Below are gap between filled and empty levels, outward shift of the neighbours and maximum atomic spin moment for 9 vanadium vacancies. The values come from PBE calculations run in VASP.

| crystal | crystal structure | defect | gap between filled and empty levels (eV) | mean outward shift of neighbours (Å) | max. spin moment of an atom (μB) |
|---|---|---|---|---|---|
| NbVO5 | Cc | V vacancy, cell of 27 atoms | 1.08 | −0.337 | 0.4 |
| Mg2VBiO6 | Pnma | V vacancy, cell of 39 atoms | 0.53 | −0.139 | 0.4 |
| VAl3O6 | R3 | V vacancy, cell of 39 atoms | 0.50 | 0.122 | 1.0 |
| ZrV2H2O6 | – | V vacancy, sheet, cell of 32 atoms | 0.47 | −0.680 | 0.5 |
| TaNbV2O10 | Pm | V vacancy (4-fold site), cell of 27 atoms | 0.38 | 0.292 | 0.5 |
| VF2 | P4_2/mnm | V vacancy, cell of 23 atoms | 0.00 | 0.198 | 2.6 |
| Ta2VO6 | P4_2/mnm | V vacancy, cell of 35 atoms | 0.00 | 0.111 | 2.0 |
| LuVO4 | I4_1/a | V vacancy, cell of 23 atoms | 0.00 | 0.249 | 0.8 |
| Li2VAlO4 | P2/m | V vacancy, cell of 31 atoms | 0.00 | 0.139 | 1.2 |

As a rule, where the maximum atomic spin moment is larger, the gap between filled and empty levels is smaller. The V vacancy in VAl3O6 and the V vacancy in TaNbV2O10 go against this. The V vacancy in VAl3O6 has the larger maximum atomic spin moment (1.0 μB against 0.5 μB), yet its gap between filled and empty levels is larger: 0.50 eV against 0.38 eV.